**Computed band gaps of selected crystals that contain selenium**

Listed here are the band gaps of 8 crystals that contain selenium, as obtained from revTPSS calculations run in VASP. Before these calculations, all structures were relaxed with PBE. The mean atomic mass in the table is not a result of the calculations. It follows directly from the formula.

| crystal | mean atomic mass (u) | band gap (eV) |
|---|---|---|
| Rb4SeS4 (P-43m) | 61.01 | 1.48 |
| ZnCd3SeS3 (Pmm2) | 72.22 | 1.17 |
| K2Na3Ag3Se4 (Cm) | 65.56 | 1.11 |
| Cd6Se5S (Cm) | 91.78 | 0.81 |
| SrTi2SnSe6 (P4/mmm) | 77.59 | 0.00 |
| GeSb2Te2Se2 (Imm2) | 104.18 | 0.00 |
| HfSiSe4 (Cmmm) | 87.08 | 0.00 |
| HgSbSe2 (P3m1) | 120.07 | 0.00 |

Averaged over the 3 crystals that contain sulfur, the band gap is 1.15 eV. The remaining crystals give a mean of 0.22 eV. Crystals with a higher mean atomic mass mostly have a smaller band gap. The tendency does not hold for Cd6Se5S and SrTi2SnSe6. With 91.78 u against 77.59 u, Cd6Se5S has the higher mean atomic mass, but with 0.81 eV against 0.00 eV, its band gap is larger.